# Minimum optical phonon frequency, volume per atom and maximum zone-centre phonon frequency without LO shift for a set of crystals that contain selenium

Each of the 15 crystals that contain selenium in the table was calculated with r2SCAN+D3(BJ)-ATM using the unnamed plane-wave code, and the columns give their minimum optical phonon frequency, volume per atom and maximum zone-centre phonon frequency without LO shift.

```
crystal        structure  min. optical phonon at Γ (cm⁻¹)  volume per atom (Å³)  max. phonon at Γ, no LO shift (cm⁻¹)
Ga3InTeSe3          P3m1                            16.51                 27.41                                 296.5
Al4Se3S             P3m1                            20.77                 24.28                                 473.3
Cd4SeS3             P3m1                            29.32                 25.92                                 297.4
La4Se3N2            Pnnm                            34.01                 25.77                                 510.0
MgZn3Se4            P3m1                            39.83                 23.31                                 326.0
LaAgSeO             P3m1                            40.56                 23.38                                 294.5
Cs2SeBr6           Fm-3m                            42.06                 34.65                                 211.6
Zn2SeS              P3m1                            46.55                 20.90                                 338.2
Zn4SeS3             P3m1                            49.66                 20.11                                 342.6
GaSe                 R3m                            59.35                 24.73                                 309.6
Rb2Se       antifluorite                            78.57                 42.55                                 105.1
HfSeS               P3m1                           115.11                 23.99                                 305.8
W3SeS5                Cm                           131.76                 18.68                                 430.4
MoTeSe               R3m                           139.94                 23.09                                 322.9
SiSeS               P3m1                           181.76                 20.00                                 524.1
```

As a rule, though not always, a crystal with a larger volume per atom has a lower maximum zone-centre phonon frequency without LO shift. An exception is found in La4Se3N2 and MoTeSe, where the crystal with the larger volume per atom, La4Se3N2 (25.77 Å³ against 23.09 Å³), has the higher maximum zone-centre phonon frequency without LO shift, 510.0 cm⁻¹ against 322.9 cm⁻¹. Another case of this kind is Al4Se3S compared with MgZn3Se4. Although the volume per atom of Al4Se3S (24.28 Å³) is larger than that of MgZn3Se4 (23.31 Å³), the maximum zone-centre phonon frequency without LO shift of Al4Se3S (473.3 cm⁻¹) is higher than that of MgZn3Se4 (326.0 cm⁻¹). Although the volume per atom is almost equal for Zn4SeS3 (20.11 Å³) and SiSeS (20.00 Å³), the maximum zone-centre phonon frequency without LO shift differs markedly, 342.6 cm⁻¹ against 524.1 cm⁻¹. The mean volume per atom is 21.98 Å³ for the 7 crystals that contain sulfur and 28.11 Å³ for all other crystals in the table.